For 13 point defects in crystals that contain oxygen, we calculated the maximum atomic spin moment and gap between filled and empty levels with HSE03 in VASP 6.6.1, and the results are collected in the table below. Each structure had been relaxed with r2SCAN before the present calculations.

```
crystal     crystal structure                                      defect  max. spin moment of an atom (μB)  gap between filled and empty levels (eV)
LiNbO2               P6_3/mmc                  Cl-doped, cell of 32 atoms                             0.206                                     0.000
Sc2TaNbO8                  P2                  Cd-doped, cell of 24 atoms                             0.197                                     0.000
TiO2                 I4_1/amd                  Mg-doped, cell of 30 atoms                             0.340                                     0.031
Na2WO4                 spinel                  Nb-doped, cell of 28 atoms                             0.238                                     0.297
Na2MoO4                spinel                  Ta-doped, cell of 28 atoms                             0.233                                     0.308
ZnCdO2                   P3m1  Zn vacancy (site 1 of 2), cell of 31 atoms                             0.487                                     0.316
KAlSiO4                  P6_3                                     12.5% N                             0.579                                     0.587
Sr3HfTi2O9              P-3m1                  Bi-doped, cell of 30 atoms                             0.248                                     0.671
HfO2                   Pca2_1                Hf vacancy, cell of 23 atoms                             0.767                                     0.813
Sr2MnO4                I4/mmm         Mn-on-Sr antisite, cell of 28 atoms                             4.543                                     1.093
MgZnO2                   P3m1                                     8.33% N                             0.531                                     1.153
TiNbSbO6                  P-1                                     8.33% N                             0.574                                     1.720
Mg3Ti2O7               Cmc2_1                                       25% V                             0.967                                     2.542
```

Among the crystals listed, the largest maximum atomic spin moment is found for the Mn-on-Sr antisite in Sr2MnO4, at 4.543 μB, while Cd-doped Sc2TaNbO8 has the smallest, at 0.197 μB. A larger gap between filled and empty levels is, for most entries, accompanied by a larger maximum atomic spin moment.

One departure from this trend involves Ta-doped Na2MoO4 and Mg-doped TiO2: although the gap between filled and empty levels of Ta-doped Na2MoO4 is larger (0.308 eV versus 0.031 eV), its maximum atomic spin moment, 0.233 μB, is smaller than that of Mg-doped TiO2, 0.340 μB. In Bi-doped Sr3HfTi2O9 and the Zn vacancy in ZnCdO2 we find one more exception: Bi-doped Sr3HfTi2O9 has the larger gap between filled and empty levels (0.671 eV vs. 0.316 eV), while its maximum atomic spin moment is smaller (0.248 μB vs. 0.487 μB).